# Transverse speed of sound, maximum zone-centre phonon frequency without LO shift and longitudinal speed of sound of crystals of space group P4/mmm that contain platinum

Given below: transverse speed of sound, maximum zone-centre phonon frequency without LO shift and longitudinal speed of sound of 8 crystals of space group P4/mmm that contain platinum. All values were calculated with MACE-MPA-0, using MACE.

```
crystal   transverse speed of sound (km/s)  max. phonon at Γ, no LO shift (cm⁻¹)  longitudinal speed of sound (km/s)
LiInPt2                              2.021                                337.98                               3.852
TiAlPt2                              2.433                                294.15                               4.838
Mn2Ni9Pt                             3.110                                253.86                               5.708
FePt2Mo                              2.823                                232.78                               5.210
Fe3Pd4Pt                             2.564                                214.20                               4.980
CoPt                                 2.679                                189.56                               4.979
Nb2PtRu                              2.295                                182.32                               4.826
PtRuW6                               1.459                                120.05                               4.182
```

The highest maximum zone-centre phonon frequency without LO shift belongs to LiInPt2, at 337.98 cm⁻¹. The lowest belongs to PtRuW6, at 120.05 cm⁻¹. In this table, maximum zone-centre phonon frequency without LO shift and transverse speed of sound show no clear relation.